Computed lattice parameter c and band gap for crystals of space group Pm that contain arsenic

The table lists 6 crystals of space group Pm that contain arsenic with their lattice parameter c and band gap. All values were calculated with SCAN in VASP.

\begin{tabular}{lrr}
\hline
crystal & c (Å) & band gap (eV) \\
\hline
AlGaIn2As2P2 & 7.0982 & 0.659 \\
Ga2In2AsN3 & 6.1962 & 0.000 \\
GaIn3SbAs3 & 7.4731 & 0.000 \\
Al4SbAs2P & 7.0431 & 0.867 \\
GaIn3As3N & 6.9795 & 0.000 \\
GaIn3As3P & 7.2405 & 0.248 \\
\hline
\end{tabular}

The lattice parameter c is largest for GaIn3SbAs3 (7.4731 Å) and smallest for Ga2In2AsN3 (6.1962 Å). The data give no clear trend between the lattice parameter c and the band gap.